### Calculated elastic constant C33, density and bulk modulus of crystals that contain aluminium

In SevenNet, with SevenNet-0, the elastic constant C33, density and bulk modulus were calculated for 11 crystals that contain aluminium, and the table reports the results.

```
crystal             C33 (GPa)  density (g/cm³)  bulk modulus (GPa)
TaAlRu2 (P4/mmm)       303.14            11.59               250.1
Al2CoRh (P4/mmm)       224.58             7.07               187.6
Al2Pt8Te (P4/mmm)      168.83            15.74               148.3
MnAl3Ni4 (Im-3m)       153.73             6.36               143.6
Al6CoPt3 (P3m1)        195.57             8.54               133.6
Ti2AlCu (P3m1)         161.62             4.89               110.9
Al4Co (R-3m)            95.48             3.70                99.8
Al6AsP5 (P-4m2)        115.49             2.55                84.5
BaAlBO3F2 (P-62c)       85.88             4.27                67.0
Al4Cd (R-3m)            69.34             4.08                61.8
AlAuSe2 (P6_3/mmc)     254.87             6.60                58.5
```

Taken over the whole table, a higher density is mostly found together with a higher elastic constant C33. The tendency does not hold for AlAuSe2 and Al2Pt8Te. Of the two, AlAuSe2 has the higher elastic constant C33 (254.87 GPa against 168.83 GPa), while its density is lower: 6.60 g/cm³ against 15.74 g/cm³. The highest elastic constant C33 in the table belongs to TaAlRu2 (303.14 GPa), the lowest to Al4Cd (69.34 GPa).